In the table below, 15 crystals of space group F-43m are listed together with their shear modulus and longitudinal speed of sound, which were calculated with PET-OMat-S using UPET. It should be noted that the mean atomic mass is taken from the formula rather than from the calculations.

```
crystal     mean atomic mass (u)  shear modulus (GPa)  longitudinal speed of sound (km/s)
YMgCdAu                   105.65                   20                               3.409
YScGaAu                   100.14                   14                               3.573
LuYMgAl                    78.79                   34                               4.277
ZnCr4NiSe8                 68.84                   28                               4.389
BaLiTiH6                   22.02                   16                               4.473
MnGaPtOs                  127.49                   72                               4.492
AlW4S8                     78.37                   41                               4.500
MgSc4ZnSe8                 64.38                   22                               4.516
Na4WMoO8                   35.70                   29                               4.619
HfInFeCo                  102.02                   90                               4.928
BaSrVSbO6                  49.36                   53                               6.048
Cr4GeS8                    41.31                   52                               6.052
AlCo4Mo                    59.78                   85                               6.169
SrCaTaAlO6                 43.16                  100                               7.116
MgTi4CoO8                  28.76                   60                               7.235
```

MgTi4CoO8 is found to have the highest longitudinal speed of sound in the table (7.235 km/s), while YMgCdAu has the lowest (3.409 km/s). A higher longitudinal speed of sound tends to go with a higher shear modulus in this table. MgSc4ZnSe8 and LuYMgAl run against this tendency. Although MgSc4ZnSe8 has the higher longitudinal speed of sound (4.516 km/s, compared with 4.277 km/s for LuYMgAl), its shear modulus of 22 GPa is lower than the 34 GPa of LuYMgAl. Another deviation is observed for Na4WMoO8 relative to MnGaPtOs. The longitudinal speed of sound of Na4WMoO8 is higher (4.619 km/s versus 4.492 km/s), whereas the shear modulus of Na4WMoO8, at 29 GPa, is lower than that of MnGaPtOs, at 72 GPa. The mean longitudinal speed of sound is 6.255 km/s among the 4 crystals that contain oxygen and 4.616 km/s among those that do not.